Mean nearest-neighbour distance, band gap and density of crystals that contain caesium

What follows is a table of 13 crystals that contain caesium. The mean nearest-neighbour distance, band gap and density given for each were calculated in CP2K 2026.2 with rev-vdW-DF2.

<table>
<tr><th>crystal</th><th>mean nearest-neighbour distance (Å)</th><th>band gap (eV)</th><th>density (g/cm³)</th></tr>
<tr><td>Cs2InAuBr6 (Fm-3m)</td><td>2.995</td><td>0.00</td><td>5.175</td></tr>
<tr><td>Cs2InCuCl6 (Fm-3m)</td><td>2.752</td><td>0.00</td><td>4.033</td></tr>
<tr><td>Cs2ScTlCl6 (P4/mmm)</td><td>2.830</td><td>0.00</td><td>3.643</td></tr>
<tr><td>CsOs2O6 (Fd-3m)</td><td>2.052</td><td>0.00</td><td>7.689</td></tr>
<tr><td>CsSnI2Br (P4/mmm)</td><td>3.290</td><td>0.49</td><td>4.188</td></tr>
<tr><td>Cs2CuBiCl6 (Fm-3m)</td><td>2.775</td><td>0.73</td><td>4.262</td></tr>
<tr><td>Cs2Pd3Se4 (Fmmm)</td><td>2.781</td><td>0.94</td><td>5.707</td></tr>
<tr><td>Cs2Pd2PtSe4 (Fmmm)</td><td>2.784</td><td>0.98</td><td>6.260</td></tr>
<tr><td>Cs2Pt3Se4 (Fmmm)</td><td>2.785</td><td>1.14</td><td>7.331</td></tr>
<tr><td>CsCuCl2 (P4/nmm)</td><td>2.643</td><td>1.27</td><td>4.039</td></tr>
<tr><td>Cs2CdSnBr2Cl4 (I4/mmm)</td><td>2.925</td><td>1.57</td><td>3.903</td></tr>
<tr><td>Cs2PtCl6 (Fm-3m)</td><td>2.643</td><td>1.75</td><td>4.168</td></tr>
<tr><td>Cs2YCuCl6 (Fm-3m)</td><td>2.791</td><td>2.31</td><td>3.733</td></tr>
</table>

For the crystals at hand, the density does not follow the band gap in any recognisable way.